Elastic constant C11, volume per atom and elastic constant C13 in crystals of four elements, calculated values

Values of elastic constant C11, volume per atom and elastic constant C13 for 12 crystals of four elements. They were calculated in SevenNet 0.13.0 with SevenNet-0+D3(BJ).

| crystal | structure | C11 (GPa) | volume per atom (Å³) | C13 (GPa) |
|---|---|---|---|---|
| ZnGaTlO4 | R3m | 212.9 | 12.6 | 124 |
| Y4Zr3HfO14 | R-3m | 275.1 | 13.2 | 120 |
| ScAlInN3 | P3m1 | 305.3 | 10.8 | 107 |
| Ba3ZrPb2O9 | P-3m1 | 202.2 | 15.8 | 76 |
| Mg2ZrSiO6 | R3 | 319.9 | 10.1 | 72 |
| ZnAl2SiAs4 | I-42m | 94.0 | 22.2 | 58 |
| Al2GaInS6 | R3 | 146.8 | 18.3 | 57 |
| LaZnPO | P4/nmm | 142.2 | 17.5 | 54 |
| Sc2Sb2Te5Se | R3m | 64.4 | 29.0 | 33 |
| WMoTe2Se2 | P-6m2 | 126.3 | 22.1 | 29 |
| ScSbTeSe2 | R3m | 70.5 | 26.5 | 29 |
| Cs2CdTe2O6 | R-3m | 75.4 | 20.2 | 24 |

The volume per atom of Sc2Sb2Te5Se is 29.0 Å³, the largest here. The volume per atom of Mg2ZrSiO6 is 10.1 Å³, the smallest here. The elastic constant C11 mostly runs against the volume per atom. A larger volume per atom tends to mean a lower elastic constant C11. Y4Zr3HfO14 goes against this: its volume per atom is larger than that of ZnGaTlO4 (13.2 Å³ against 12.6 Å³), yet its elastic constant C11 is higher (275.1 GPa against 212.9 GPa). Mean volume per atom: 25.9 Å³ for the 3 crystals that contain selenium, 15.6 Å³ for the rest.